# Crystals that contain germanium compared by band gaps

Calculations with r2SCAN in GPAW 26.7.0 supplied the band gaps for the 13 crystals that contain germanium listed here. Before these calculations, the structures were relaxed with a different method, rev-vdW-DF2. The mean atomic mass in the table is not a result of the calculations. It follows directly from the chemical formula.

| crystal | structure | mean atomic mass (u) | band gap (eV) |
|---|---|---|---|
| GeSnTeSe | Pm | 99.5 | 0.394 |
| GePbC2 | P3m1 | 76.0 | 0.000 |
| GeSnF4 | P4/nmm | 44.6 | 2.955 |
| MgGe3O4 | Amm2 | 38.3 | 1.560 |
| GaGe2SbS5 | P3m1 | 55.2 | 0.270 |
| ScInGe2Te5 | P3m1 | 104.8 | 0.000 |
| GeSnO2 | P4mm | 55.8 | 0.918 |
| ScGe2SbSe5 | P3m1 | 78.5 | 0.693 |
| Y2Ge2Te5 | P-3m1 | 106.8 | 0.988 |
| LaGe2SbTe5 | P3m1 | 116.0 | 0.644 |
| Si7GeC4 | P3m1 | 26.4 | 0.000 |
| SiGe2 | I4/mmm | 57.8 | 0.000 |
| CuGeSb2Te5 | P3m1 | 113.1 | 0.000 |

For the 3 members of the table that contain tin, the mean band gap comes to 1.422 eV. The other crystals reach a mean of 0.415 eV. The mean atomic mass does not appear to follow the band gap in any recognisable way here.